### Overview of the formation energy and mean nearest-neighbour distance of crystals of three elements

The following table contains calculated formation energy and mean nearest-neighbour distance for 8 crystals of three elements. The calculations were done with MACE-MPA-0 in MACE 0.3.16. Unlike the other columns, the mean atomic mass was not calculated but obtained from the formula.

| crystal | structure | formation energy (eV/atom) | mean nearest-neighbour distance (Å) | mean atomic mass (u) |
|---|---|---|---|---|
| InAlSb2 | C222 | 0.0318 | 2.9015 | 96 |
| Fe5Ni3Pt2 | R-3m | 0.0082 | 2.4763 | 85 |
| GaIn3N4 | Pm | −0.0798 | 2.0752 | 59 |
| ZnSnN2 | P3m1 | 0.0879 | 2.0714 | 53 |
| TiCoSi | P-62m | −0.7964 | 2.4181 | 45 |
| Ga8PN7 | Fm-3m | 0.1040 | 2.1707 | 43 |
| AlSbO3 | R3m | −2.1843 | 1.9077 | 39 |
| ScGaN2 | R3m | −1.0202 | 2.0131 | 36 |

The mean nearest-neighbour distance ranges from 1.9077 Å for AlSbO3 to 2.9015 Å for InAlSb2. As a rule, though with some exceptions, I find a larger mean nearest-neighbour distance for crystals whose mean atomic mass is higher. The tendency does not hold for GaIn3N4 and TiCoSi. The mean atomic mass of GaIn3N4 is higher (59 u, against 45 u for TiCoSi). Its mean nearest-neighbour distance is smaller (2.0752 Å, against 2.4181 Å).